Computed values of maximum zone-centre phonon frequency without LO shift, band gap and mean nearest-neighbour distance for crystals that contain titanium

Calculations with LDA in VASP 6.6.1 gave the maximum zone-centre phonon frequency without LO shift, band gap and mean nearest-neighbour distance of 12 crystals that contain titanium, which are collected in this table.

| crystal | structure | max. phonon at Γ, no LO shift (cm⁻¹) | band gap (eV) | mean nearest-neighbour distance (Å) |
|---|---|---|---|---|
| TiMo2 | CdI2 type | 259 | 0.00 | 2.6598 |
| TiCo2Ir | P4/mmm | 275 | 0.00 | 2.5524 |
| Ti2MnCr | Heusler | 280 | 0.00 | 2.5392 |
| TiAsCl | P3m1 | 326 | 0.39 | 2.4678 |
| LaTi3B | Pm-3m | 551 | 0.00 | 2.3828 |
| CaTiO3 | cubic perovskite | 624 | 1.82 | 2.0640 |
| ZrTiO4 | I-4m2 | 682 | 2.22 | 1.9649 |
| TiNbC2 | P-6m2 | 683 | 0.00 | 2.0926 |
| TiSnO4 | Cmmm | 783 | 1.72 | 1.9640 |
| Ca2ZrTiS2O4 | I4mm | 787 | 2.16 | 2.0996 |
| Ca2TiSnO6 | I4/m | 822 | 3.30 | 2.0319 |
| ZrTiCd2S2O4 | I4mm | 847 | 0.59 | 2.1128 |

No crystal in the table had a maximum zone-centre phonon frequency without LO shift above that of ZrTiCd2S2O4, which was 847 cm⁻¹, or below that of TiMo2, which was 259 cm⁻¹. In most cases, a larger mean nearest-neighbour distance went with a lower maximum zone-centre phonon frequency without LO shift. The tendency did not hold for ZrTiCd2S2O4 and ZrTiO4. ZrTiCd2S2O4 had a mean nearest-neighbour distance of 2.1128 Å and a maximum zone-centre phonon frequency without LO shift of 847 cm⁻¹, while ZrTiO4 had 1.9649 Å and 682 cm⁻¹, so the larger mean nearest-neighbour distance came with the higher maximum zone-centre phonon frequency without LO shift. Averaged over the 6 crystals that contain oxygen, the maximum zone-centre phonon frequency without LO shift was 758 cm⁻¹. For the rest it was 396 cm⁻¹. Some of these crystals exist only on paper, and calculations of this kind could not show whether all of them can be made.